The table lists the distance to the site's neighbours and gap between filled and empty levels of 11 point defects in crystals that contain chlorine, calculated with PBE in VASP.

```
crystal,crystal structure,defect,mean distance to neighbours (Å),gap between filled and empty levels (eV)
CsCl,rock salt,"Te-doped, cell of 32 atoms",3.74,0.000
LuBi2ClO4,P4/mmm,"Br-doped, cell of 32 atoms",3.65,1.483
LaClO,P4/nmm,"S-doped, cell of 24 atoms",3.49,0.337
Na4BrCl3,Immm,"16.7% Se, −0.75% biaxial strain in the (100) plane",2.96,0.000
RbClO3,R3m,25% Sr,2.91,0.233
PbICl,Pnma,"S-doped, cell of 24 atoms",2.82,0.000
MgCl2,P4_2/mnm,"Te-doped, −1% biaxial strain in the (001) plane, cell of 24 atoms",2.75,0.893
Ag2BrCl,R-3m,"7.14% Zn, −1.5% biaxial strain in the (0001) plane",2.64,0.000
TiZnCl2O2,–,"Br-doped, sheet, cell of 24 atoms",2.62,2.197
K2PdCl6,Fm-3m,4.17% S,2.29,0.000
FeH4Cl2O2,C2/m,25% N,1.02,0.169
```

Of the listed crystals, 5 contain oxygen. Their mean gap between filled and empty levels is 0.884 eV, against 0.149 eV for the remainder. Across these crystals, the distance to the site's neighbours does not follow the gap between filled and empty levels in any clear way.